### Table of volume per atom and band gap for crystals of space group I4/mmm that contain hydrogen

For 6 crystals of space group I4/mmm that contain hydrogen I have put together the volume per atom and band gap below. None of these numbers are measured. They come from r2SCAN+rVV10 calculations run in VASP 6.6.1. I should add that the mean atomic mass was not calculated in the runs. You get it from the formula alone.

```
crystal,volume per atom (Å³),band gap (eV),mean atomic mass (u)
Ca3H2I4,38.1,2.733,70.0
Rb2PtH4,20.2,2.844,52.9
K2PtH4,17.7,2.959,39.6
Na2PtH4,12.4,2.505,35.0
Li2PtH4,9.3,2.174,30.4
TiH2,7.1,0.000,16.6
```

- On the whole, the band gap goes up with the volume per atom: where the volume per atom is larger, the band gap is mostly larger too.
- Compare Ca3H2I4 with K2PtH4: the volume per atom is 38.1 Å³ for Ca3H2I4 and 17.7 Å³ for K2PtH4, so Ca3H2I4 has the larger volume per atom. Even so, its band gap of 2.733 eV is smaller than the 2.959 eV of K2PtH4.
- Do not expect a simple trend in Li2PtH4 2.174 eV, Na2PtH4 2.505 eV, K2PtH4 2.959 eV, Rb2PtH4 2.844 eV: a single element moves down its group, but the band gap neither rises nor falls throughout.